Each row of the table belongs to one of 10 crystals of space group Im-3m that contain fluorine and gives maximum atomic spin moment and lattice parameter a, calculated with PBE+U in VASP 6.6.1.

```
crystal      max. spin moment of an atom (μB)  a (Å)
Ni3NF12                                  1.70   7.59
Ni3PF12                                  1.72   7.63
Ni3AsF12                                 1.72   7.73
Ni3SbF12                                 1.73   7.86
Ni3BiF12                                 1.72   7.99
K4CoNi3F12                               2.78   8.16
K4NiCu3F12                               1.80   8.16
Fe3BiF12                                 4.44   8.17
Rb4ZnNi3F12                              1.84   8.29
Cs4MnCu3F12                              4.51   8.58
```

With 8.58 Å, Cs4MnCu3F12 has the largest lattice parameter a in the table, while Ni3NF12 has the smallest, 7.59 Å. On the whole, the crystals with a larger maximum atomic spin moment are also those with a larger lattice parameter a, with some exceptions. Against the trend, the lattice parameter a of Ni3SbF12 (7.86 Å) is smaller than that of Ni3BiF12 (7.99 Å), even though the maximum atomic spin moment of Ni3SbF12 is larger, 1.73 μB against 1.72 μB. Replacing one element by the next heavier member of its group, as in Ni3NF12 7.59 Å, Ni3PF12 7.63 Å, Ni3AsF12 7.73 Å, Ni3SbF12 7.86 Å, Ni3BiF12 7.99 Å, raises the lattice parameter a at every step.